Calculated values of transverse speed of sound, estimated Vickers hardness and elastic constant C11 for crystals of three elements

For 9 crystals of three elements, the transverse speed of sound, estimated Vickers hardness and elastic constant C11 were calculated with PET-OMat-S+D3(BJ) using UPET. The results are tabulated below.

| crystal | structure | transverse speed of sound (km/s) | estimated Vickers hardness (GPa) | C11 (GPa) |
|---|---|---|---|---|
| Al4As3P | R3m | 3.5 | 6.18 | 138.9 |
| Al6GaP7 | I-4m2 | 4.3 | 7.22 | 160.3 |
| In5AsP4 | I-4 | 2.5 | 4.47 | 94.2 |
| GaIn2As3 | I-4m2 | 2.2 | 4.15 | 99.5 |
| Ga2InAs3 | P6_3mc | 2.4 | 4.60 | 100.9 |
| Ga2AsP | P3m1 | 3.0 | 6.50 | 137.0 |
| B2SbAs | P3m1 | 4.1 | 14.63 | 252.3 |
| Ga3InN4 | P-4m2 | 3.8 | 13.47 | 305.4 |
| In2SbAs | P3m1 | 1.8 | 2.71 | 73.5 |

Crystals with a higher estimated Vickers hardness mostly had a higher elastic constant C11 as well. In5AsP4 (estimated Vickers hardness 4.47 GPa, elastic constant C11 94.2 GPa) and GaIn2As3 (estimated Vickers hardness 4.15 GPa, elastic constant C11 99.5 GPa) did not fit: the crystal with the higher estimated Vickers hardness had the lower elastic constant C11.